## Results for crystals that contain arsenic: longitudinal speed of sound and estimated Vickers hardness

We calculated the longitudinal speed of sound and estimated Vickers hardness of 9 crystals that contain arsenic with PET-MAD-S 1.6, using UPET 0.3.1, and collect the results here.

| crystal | structure | longitudinal speed of sound (km/s) | estimated Vickers hardness (GPa) |
|---|---|---|---|
| Al2GaAsN2 | I-4m2 | 7.12 | 10 |
| Ga6AsN5 | P31m | 6.75 | 13 |
| Ga7AsP6 | R3m | 5.69 | 7 |
| AlGa5As3P2N | Pm | 5.45 | 7 |
| Al3In2As3P2 | Imm2 | 5.25 | 5 |
| Ga2AsP | P-4m2 | 5.21 | 7 |
| In4AsP2N | P-42m | 4.59 | 4 |
| Al5InSb5As | Pm | 4.43 | 4 |
| Ga3In3Sb5As | Cm | 3.78 | 4 |

Of all the crystals listed, Al2GaAsN2 has the highest longitudinal speed of sound (7.12 km/s) and Ga3In3Sb5As the lowest (3.78 km/s). Crystals with a higher estimated Vickers hardness mostly have a higher longitudinal speed of sound as well, though the trend is not strict. One exception is Ga6AsN5, with an estimated Vickers hardness of 13 GPa and a longitudinal speed of sound of 6.75 km/s, compared with Al2GaAsN2, with an estimated Vickers hardness of 10 GPa and a longitudinal speed of sound of 7.12 km/s. Its estimated Vickers hardness is higher, but its longitudinal speed of sound is lower. Taking only the 4 crystals that contain indium, the mean longitudinal speed of sound is 4.51 km/s. The remaining crystals average 6.04 km/s.